Elemental crystals compared by elastic constant C11, elastic constant C12 and Young's modulus

Each row is one of 10 elemental crystals, with its calculated elastic constant C11, elastic constant C12 and Young's modulus. The method was PW91, and the program was VASP.

```
crystal  structure  C11 (GPa)  C12 (GPa)  Young's modulus (GPa)
Ir             fcc     574.81     230.09                  535.0
Ru             fcc     471.85     223.93                  464.3
Rh             fcc     406.53     180.48                  374.6
Ni             fcc     271.67     158.17                  235.9
Si        P6_3/mmc     182.35      48.81                  151.3
Si          I4/mmm     139.77      54.38                  118.5
Pd             fcc     199.70     154.08                  115.7
Ge        P4_32_12     134.93      19.74                   97.8
Au             fcc     153.99     133.38                   50.3
K              bcc       4.03       3.36                    3.3
```

No crystal in the table exceeds Ir in Young's modulus, at 535.0 GPa. None falls below K, at 3.3 GPa. Crystals with a higher Young's modulus tend to have a higher elastic constant C11. Compare Si (P6_3/mmc) with Pd. The Young's modulus is 151.3 GPa for Si (P6_3/mmc) and 115.7 GPa for Pd. The elastic constant C11 is 182.35 GPa and 199.70 GPa. So Si (P6_3/mmc) has the higher Young's modulus and yet the lower elastic constant C11.